The table below lists the minimum direct gap and effective hole mass of 7 crystals of three elements. All values were calculated with PBE+D3(BJ) in Quantum ESPRESSO. The geometries used here come from an earlier relaxation with PBE, not with the method that produced the tabulated values.

<table>
<tr><th>crystal</th><th>minimum direct gap (eV)</th><th>hole mass (mₑ)</th></tr>
<tr><td>MgZnTe2 (P-4m2)</td><td>1.473</td><td>0.285</td></tr>
<tr><td>GaAlP2 (P3m1)</td><td>1.645</td><td>0.311</td></tr>
<tr><td>Al5P4N (Imm2)</td><td>0.610</td><td>0.443</td></tr>
<tr><td>MgZn6O7 (Imm2)</td><td>0.912</td><td>0.530</td></tr>
<tr><td>Al2BN3 (Immm)</td><td>3.437</td><td>0.591</td></tr>
<tr><td>ZnSiN2 (Pna2_1)</td><td>3.465</td><td>1.199</td></tr>
<tr><td>Si2CO6 (C2)</td><td>6.139</td><td>2.748</td></tr>
</table>

Of all entries, Si2CO6 has the largest minimum direct gap (6.139 eV) and Al5P4N has the smallest minimum direct gap (0.610 eV). Looking down the table, you will see that a larger minimum direct gap mostly comes with a larger effective hole mass, although not in every case. Al5P4N runs against this trend. Its effective hole mass is larger than that of MgZnTe2 (0.443 mₑ against 0.285 mₑ), yet its minimum direct gap is smaller (0.610 eV against 1.473 eV). Likewise, MgZn6O7 has a larger effective hole mass than GaAlP2 (0.530 mₑ and 0.311 mₑ), while its minimum direct gap of 0.912 eV is smaller than the 1.645 eV found for GaAlP2.